Point defects in crystals that contain magnesium and their computed substitution energy and change in volume per atom

Here we have 10 point defects in crystals that contain magnesium. Their substitution energy and change in volume per atom were computed with SevenNet-l3i5, using SevenNet.

```
crystal      crystal structure                      defect  substitution energy (eV)  change in volume (%)
MgGeP2                   I-42d  Bi-doped, cell of 40 atoms                     1.699                   1.8
Mg3Pb4Se4S3                R3m  Cl-doped, cell of 42 atoms                    -0.916                   0.0
LiMgPtSn                 F-43m  Zn-doped, cell of 32 atoms                     0.537                  -0.5
MgCd5Te3Se3               P3m1  As-doped, cell of 36 atoms                     1.057                  -1.1
YMg                  CsCl type  La-doped, cell of 32 atoms                     0.035                   0.8
Sr2MgReO6                Fm-3m   F-doped, cell of 40 atoms                    -0.647                   0.6
MgF2                    rutile   S-doped, cell of 24 atoms                     6.938                   6.4
MgVAs2                P6_3/mmc  Ga-doped, cell of 32 atoms                     0.713                   1.6
Mg4P2Se                 P4/mmm  Sb-doped, cell of 28 atoms                     2.189                   2.0
Mg2GeSnO6                   R3  Bi-doped, cell of 40 atoms                     2.993                   4.4
```

Of all entries, S-doped MgF2 has the highest substitution energy, at 6.938 eV, and Cl-doped Mg3Pb4Se4S3 the lowest, at -0.916 eV. As a rule, crystals with a larger change in volume per atom here also have a higher substitution energy, though not every pair follows it. Look at La-doped YMg and As-doped MgCd5Te3Se3 to see that the rule is not strict: La-doped YMg has a larger change in volume per atom (0.8 % against -1.1 %), but a lower substitution energy (0.035 eV against 1.057 eV). The same thing happens with F-doped Sr2MgReO6 and Zn-doped LiMgPtSn. Here F-doped Sr2MgReO6 has the larger change in volume per atom, 0.6 % against -0.5 %, yet its substitution energy is lower: -0.647 eV for F-doped Sr2MgReO6 and 0.537 eV for Zn-doped LiMgPtSn. We treat neutral defects only, with energies given for exchange of atoms with the pure elements.